Crystals that contain carbon: Fermi velocity and density of states near the Fermi level

Calculations with r2SCAN+rVV10 in VASP gave the Fermi velocity and density of states near the Fermi level of 12 crystals that contain carbon shown in the table. Structure relaxation was carried out with PBEsol prior to the calculations reported here.

| crystal | mean Fermi velocity (×10⁵ m/s) | DOS within 0.2 eV of the Fermi level (states/eV per atom) |
|---|---|---|
| HfTaC2 (P4/mmm) | 8.6 | 0.2 |
| ZrTaC2 (R-3m) | 7.8 | 0.3 |
| GdC2 (I4/mmm) | 8.7 | 0.3 |
| TaNbCN (R3m) | 8.3 | 0.3 |
| TaWCN (R3m) | 7.1 | 0.3 |
| TaSiC2 (R3m) | 3.8 | 0.4 |
| TiVCN (R3m) | 4.5 | 0.4 |
| NbSiC2 (R3m) | 3.5 | 0.4 |
| TiWCN (P4/mmm) | 7.2 | 0.4 |
| CrMoCN (P3m1) | 4.2 | 0.5 |
| GeSnPbC (P3m1) | 6.8 | 0.5 |
| VGeSnC (P3m1) | 3.4 | 0.6 |

Density of states near the Fermi level and Fermi velocity tend to move in opposite directions across the table. The tendency does not hold for GeSnPbC compared with TaSiC2. Although GeSnPbC has the higher density of states near the Fermi level (0.5 states/eV per atom, against 0.4 states/eV per atom for TaSiC2), its Fermi velocity of 6.8 ×10⁵ m/s is higher than the 3.8 ×10⁵ m/s of TaSiC2. Fermi velocity: maximum 8.7 ×10⁵ m/s for GdC2, minimum 3.4 ×10⁵ m/s for VGeSnC.